For this part of the report, 15 crystals of space group Pm were calculated with r2SCAN in VASP 6.6.1, and their density and band gap are given in the table. The mean atomic mass in the table was not a result of the calculations but followed directly from the formula of each crystal.

```json
[
  {"crystal": "Ti2PdPtSi4", "density (g/cm³)": 7.18, "band gap (eV)": 0.000, "mean atomic mass (u)": 64},
  {"crystal": "Al3InPN3", "density (g/cm³)": 4.07, "band gap (eV)": 0.222, "mean atomic mass (u)": 34},
  {"crystal": "Sn2Pb2TeSeS2", "density (g/cm³)": 6.71, "band gap (eV)": 0.330, "mean atomic mass (u)": 115},
  {"crystal": "Ge6Sn2TeSe7", "density (g/cm³)": 5.53, "band gap (eV)": 0.400, "mean atomic mass (u)": 85},
  {"crystal": "Si3Ge4Sn", "density (g/cm³)": 4.46, "band gap (eV)": 0.162, "mean atomic mass (u)": 62},
  {"crystal": "Cu2AgGe", "density (g/cm³)": 8.98, "band gap (eV)": 0.000, "mean atomic mass (u)": 77},
  {"crystal": "Pt3WSi4", "density (g/cm³)": 12.16, "band gap (eV)": 0.000, "mean atomic mass (u)": 110},
  {"crystal": "MgZn3SeS3", "density (g/cm³)": 3.90, "band gap (eV)": 2.595, "mean atomic mass (u)": 49},
  {"crystal": "Si5GeSnC5", "density (g/cm³)": 4.27, "band gap (eV)": 0.000, "mean atomic mass (u)": 33},
  {"crystal": "Zr3Ta5Si8", "density (g/cm³)": 9.11, "band gap (eV)": 0.000, "mean atomic mass (u)": 88},
  {"crystal": "Zn5Cd3O8", "density (g/cm³)": 6.11, "band gap (eV)": 0.366, "mean atomic mass (u)": 50},
  {"crystal": "Ba2GeTeSe2S", "density (g/cm³)": 4.83, "band gap (eV)": 1.560, "mean atomic mass (u)": 95},
  {"crystal": "ZrTiSiGe", "density (g/cm³)": 5.92, "band gap (eV)": 0.000, "mean atomic mass (u)": 60},
  {"crystal": "Al3GaSb2AsP", "density (g/cm³)": 4.11, "band gap (eV)": 1.068, "mean atomic mass (u)": 63},
  {"crystal": "RhRu3W2Mo2", "density (g/cm³)": 13.65, "band gap (eV)": 0.000, "mean atomic mass (u)": 121}
]
```

I found that a higher density usually went together with a smaller band gap. This did not hold for Sn2Pb2TeSeS2 and Si5GeSnC5. The density of Sn2Pb2TeSeS2 was higher, 6.71 g/cm³ against 4.27 g/cm³, yet its band gap was larger, 0.330 eV against 0.000 eV. Averaged over the 3 crystals that contain sulfur, the band gap was 1.495 eV. For the other crystals it was 0.185 eV.